Electron affinity, ionisation energy and minimum direct gap of films with (010) faces

GPAW calculations with r2SCAN gave the electron affinity, ionisation energy and minimum direct gap of the 11 films with (010) faces tabulated below.

| crystal | crystal structure | film | electron affinity (eV) | ionisation energy (eV) | minimum direct gap (eV) |
|---|---|---|---|---|---|
| HfSiO4(010) | Cmmm | 13.1 Å | 5.244 | 7.5 | 2.25 |
| V2O5(010) | Pmmn | 17.5 Å | 5.645 | 6.9 | 1.71 |
| Cd5Se2S3(010) | Cm | 4.2 Å | 3.736 | 6.1 | 2.37 |
| Al3InN4(010) | Cm | 8.0 Å | 3.572 | 5.5 | 1.98 |
| AlGa2As3(010) | Imm2 | 6.0 Å | 4.929 | 5.5 | 1.01 |
| Al2InSb2As(010) | Cm | 4.4 Å | 3.647 | 5.4 | 1.74 |
| OsP2(010) | Pnnm | 8.8 Å | 5.111 | 5.4 | 0.82 |
| GaAlSb2(010) | Pmc2_1 | 7.5 Å | 3.946 | 4.9 | 1.11 |
| Tl3AsSe2S(010) | Cm | 9.6 Å | 3.259 | 4.9 | 1.68 |
| SiGe(010) | Cm | 5.9 Å, H-capped | 3.175 | 4.8 | 1.66 |
| LuScAlN3(010) | Imm2 | 6.8 Å | 2.609 | 3.7 | 1.11 |

Crystals with a higher ionisation energy mostly have a larger electron affinity. Cd5Se2S3(010) and OsP2(010) run against the tendency. Cd5Se2S3(010) has the higher ionisation energy, 6.1 eV against 5.4 eV, yet the smaller electron affinity, 3.736 eV against 5.111 eV. The largest electron affinity belongs to V2O5(010) (5.645 eV), the smallest electron affinity to LuScAlN3(010) (2.609 eV).